Below are 18 point defects in crystals that contain gold with their distance to the site's neighbours and density of states near the Fermi level. Each value was calculated in the unnamed plane-wave code with PBEsol.

| crystal | crystal structure | defect | mean distance to neighbours (Å) | DOS within 0.4 eV of the Fermi level (states/eV per atom) |
|---|---|---|---|---|
| In3Au4Sn3 | P3m1 | Cu-doped, cell of 30 atoms | 2.73 | 0.4 |
| LiGaAu | half-Heusler | 25% Cu | 2.57 | 0.4 |
| Au5Sn | R32 | Rh-doped, cell of 24 atoms | 2.86 | 0.4 |
| Sr2AlGa3Au4 | C222 | Pd-doped, cell of 30 atoms | 2.52 | 0.5 |
| TiAu2 | I4/mmm | Mn-doped, cell of 27 atoms | 2.81 | 0.6 |
| AuSn | NiAs type | Ta-doped, cell of 32 atoms | 2.73 | 0.4 |
| Cu3AuSn4 | P-3m1 | 25% Ge | 2.69 | 0.3 |
| Nb3Au2 | I4/mmm | Cu-doped, cell of 25 atoms | 2.97 | 0.6 |
| Ti3Au | Pm-3n | Mn-doped, cell of 32 atoms | 2.89 | 1.0 |
| In2AuSn2 | C222 | 8.33% As | 2.78 | 0.4 |
| TiAu | P4/nmm | Pd-doped, cell of 32 atoms | 2.95 | 0.6 |
| Cu2AuPd6Sn3 | Pmmm | 12.5% Ga | 2.79 | 0.4 |
| In3Ni5AgAu7 | Amm2 | Al-doped, cell of 32 atoms | 2.80 | 0.6 |
| In2CoAu2 | P3m1 | Li-doped, cell of 30 atoms | 2.79 | 0.8 |
| Ni4CuAuSn2 | R-3m | Li-doped, cell of 32 atoms | 2.80 | 0.5 |
| Ni2CuAu3Sn2 | Amm2 | Ag-doped, cell of 32 atoms | 2.79 | 0.5 |
| LaAu | Cmcm | Cu-doped, −0.5% biaxial strain in the (001) plane, cell of 24 atoms | 3.08 | 0.8 |
| Ba3Zn2Au2P4 | P-3m1 | Al-doped, cell of 44 atoms | 2.47 | 0.3 |

The largest distance to the site's neighbours belongs to Cu-doped LaAu (3.08 Å). The smallest distance to the site's neighbours belongs to Al-doped Ba3Zn2Au2P4 (2.47 Å). In most cases, the distance to the site's neighbours is larger where the density of states near the Fermi level is higher. This is a tendency, not a rule. Compare Li-doped In2CoAu2 and Rh-doped Au5Sn. Li-doped In2CoAu2 has the higher density of states near the Fermi level, 0.8 states/eV per atom against 0.4 states/eV per atom. But its distance to the site's neighbours is smaller, 2.79 Å against 2.86 Å.